Here we give the volume per atom, formation energy and density for 14 crystals of space group P-42m. These are calculated values, obtained with SevenNet-l3i5 in SevenNet 0.13.0. Mean atomic masses were not computed in this study but derived from the formulas.

| crystal | volume per atom (Å³) | formation energy (eV/atom) | mean atomic mass (u) | density (g/cm³) |
|---|---|---|---|---|
| YAl2GaN4 | 12.874 | -1.03 | 34 | 4.33 |
| HfNb3O8 | 11.125 | -2.59 | 49 | 7.28 |
| CdPtPb | 24.712 | -0.23 | 172 | 11.53 |
| ZrHf3O8 | 11.380 | -3.45 | 63 | 9.18 |
| Al2GaInN4 | 12.097 | -0.78 | 37 | 5.05 |
| ZrHf2TiSe8 | 23.713 | -1.03 | 94 | 6.58 |
| ZrHf2TiS8 | 20.277 | -1.26 | 63 | 5.14 |
| ZrTi3O8 | 10.459 | -3.01 | 30 | 4.80 |
| ZrHf2TiO8 | 11.020 | -3.33 | 52 | 7.84 |
| Ga2InSbN4 | 14.184 | 0.01 | 54 | 6.32 |
| ScAlGa2N4 | 12.208 | -0.96 | 33 | 4.55 |
| AlGa2AsN4 | 12.169 | -0.32 | 37 | 5.07 |
| HfGe3O8 | 10.398 | -1.91 | 44 | 6.98 |
| Zr3HfO8 | 11.624 | -3.35 | 48 | 6.91 |

On the whole, the larger the volume per atom, the higher the formation energy. Compare ZrHf3O8 and HfGe3O8. The volume per atom of ZrHf3O8 (11.380 Å³) is larger than that of HfGe3O8 (10.398 Å³), but the formation energy of ZrHf3O8 (-3.45 eV/atom) is lower than that of HfGe3O8 (-1.91 eV/atom).

The same kind of exception appears for ZrHf2TiS8 and Al2GaInN4. With 20.277 Å³, ZrHf2TiS8 has a larger volume per atom than Al2GaInN4, which has 12.097 Å³. Even so, the formation energy of ZrHf2TiS8 (-1.26 eV/atom) is lower than that of Al2GaInN4 (-0.78 eV/atom). If we split the table into crystals that contain oxygen and those that do not, the 6 in the first group have a mean formation energy of -2.94 eV/atom and the rest a mean of -0.70 eV/atom. The formation energy climbs without a break along ZrHf2TiO8 -3.33 eV/atom, ZrHf2TiS8 -1.26 eV/atom, ZrHf2TiSe8 -1.03 eV/atom, where one element is replaced by the one below it in the periodic table.